### Debye temperature, formation energy and Poisson's ratio of crystals of space group Pm that contain silver

Below are Debye temperature, formation energy and Poisson's ratio of 6 crystals of space group Pm that contain silver. None of the values is measured. They were computed in SevenNet with SevenNet-l3i5.

```
crystal      elastic Debye temperature (K)  formation energy (eV/atom)  Poisson's ratio
In2Ag2S3O                           208.40                      -0.516             0.30
Ni2Cu3AgSn2                         225.31                      -0.030             0.40
InCu2Ag                             193.84                       0.016             0.41
CoAg4PdSn2                          180.58                      -0.024             0.41
Cu2AgGe                             197.66                       0.066             0.42
Cu9Ag3Sn4                           185.26                       0.028             0.42
```

Cu2AgGe has the highest formation energy in the table: 0.066 eV/atom. In2Ag2S3O has the lowest: -0.516 eV/atom. The Poisson's ratio and the formation energy tend to rise together. Crystals with a higher Poisson's ratio mostly have a higher formation energy.